## Table of maximum gap near the Fermi level and maximum atomic spin moment for point defects in crystals that contain germanium

Calculations with rev-vdW-DF2 in VASP 6.6.1 supplied the maximum gap near the Fermi level and maximum atomic spin moment of the 6 point defects in crystals that contain germanium shown in the table. A relaxation with PBEsol preceded these calculations and supplied the crystal structures.

\begin{tabular}{lrrrr}
\hline
crystal & crystal structure & defect & max. gap near the Fermi level (eV) & max. spin moment of an atom (μB) \\
\hline
Sc2Ge2O7 & C2/m & Bi-doped, cell of 33 atoms & 2.425 & 0.20 \\
Si3Ge3N8 & Pm & Si vacancy (site 3 of 3), cell of 27 atoms & 2.235 & 0.62 \\
GeSn3O8 & Cmmm & Sn vacancy (site 2 of 2), cell of 23 atoms & 1.299 & 0.47 \\
ZrHfGeSnO8 & I-4 & H interstitial, cell of 25 atoms & 1.115 & 0.29 \\
Ge3N4 & I-43d & Ge vacancy, cell of 27 atoms & 1.026 & 0.47 \\
SiGe3O8 & C2/m & Bi-doped, cell of 36 atoms & 0.914 & 0.20 \\
\hline
\end{tabular}

Among the crystals listed, Bi-doped Sc2Ge2O7 has the largest maximum gap near the Fermi level, at 2.425 eV, and Bi-doped SiGe3O8 the smallest maximum gap near the Fermi level, at 0.914 eV. The maximum atomic spin moment does not follow the maximum gap near the Fermi level in any evident manner here.